The table below lists the lattice parameter a and band gap of 11 crystals of space group P-4m2 that contain phosphorus, all calculated with PBEsol in GPAW 26.7.0. As is common for PBEsol, the calculated band gaps are usually below the measured ones.

| crystal | a (Å) | band gap (eV) |
|---|---|---|
| InBP2 | 3.5718 | 0.00 |
| CdSnP2 | 4.0993 | 0.00 |
| In4AsP3 | 4.1923 | 0.32 |
| In4SbAsP2 | 4.2986 | 0.00 |
| RbMgInP2 | 4.3586 | 0.88 |
| ZrPCl | 4.4302 | 0.41 |
| In4Sb3P | 4.4867 | 0.00 |
| RbCaInP2 | 4.6165 | 0.81 |
| RbSrInP2 | 4.8018 | 0.42 |
| RbInPbP2 | 4.8719 | 0.00 |
| RbBaInP2 | 5.0149 | 0.00 |

The lattice parameter a does not follow the band gap in any recognisable pattern across this set. Taken as a group, the 5 crystals that contain rubidium have a mean lattice parameter a of 4.7327 Å, the others one of 4.1798 Å. The series RbMgInP2 4.3586 Å, RbCaInP2 4.6165 Å, RbSrInP2 4.8018 Å, RbBaInP2 5.0149 Å replaces one element by the next heavier one in its group, and the lattice parameter a increases each time. The largest lattice parameter a in the table belongs to RbBaInP2 (5.0149 Å), and the smallest to InBP2 (3.5718 Å).